Crystals that contain molybdenum and their calculated Poisson's ratio, Young's modulus, mean nearest-neighbour distance and bulk modulus

Below are the Poisson's ratio, Young's modulus, mean nearest-neighbour distance and bulk modulus of 7 crystals that contain molybdenum. They were calculated with PBE. The program was VASP 6.6.1.

| crystal | Poisson's ratio | Young's modulus (GPa) | mean nearest-neighbour distance (Å) | bulk modulus (GPa) |
|---|---|---|---|---|
| TaMoN2 (P6_3/mmc) | 0.214 | 581.6 | 2.2051 | 339 |
| WMoC (P2_1/c) | 0.280 | 414.6 | 2.1086 | 314 |
| TiMoN2 (P6_3/mmc) | 0.224 | 504.1 | 2.1559 | 305 |
| Mo3Si (Pm-3n) | 0.279 | 332.2 | 2.5257 | 250 |
| TaMo3 (Fm-3m) | 0.310 | 281.2 | 2.7673 | 246 |
| AlCo2Mo (P4/mmm) | 0.251 | 324.3 | 2.4987 | 217 |
| NbNiMo2 (Heusler) | 0.406 | 118.2 | 2.7030 | 210 |

TaMo3 has the largest mean nearest-neighbour distance in the table, at 2.7673 Å. WMoC has the smallest, at 2.1086 Å. In most cases, the crystal with the higher Young's modulus has the smaller mean nearest-neighbour distance. Compare TaMoN2 with WMoC. The Young's modulus is higher for TaMoN2 (581.6 GPa against 414.6 GPa). The mean nearest-neighbour distance is larger for TaMoN2 (2.2051 Å against 2.1086 Å). This runs against the tendency.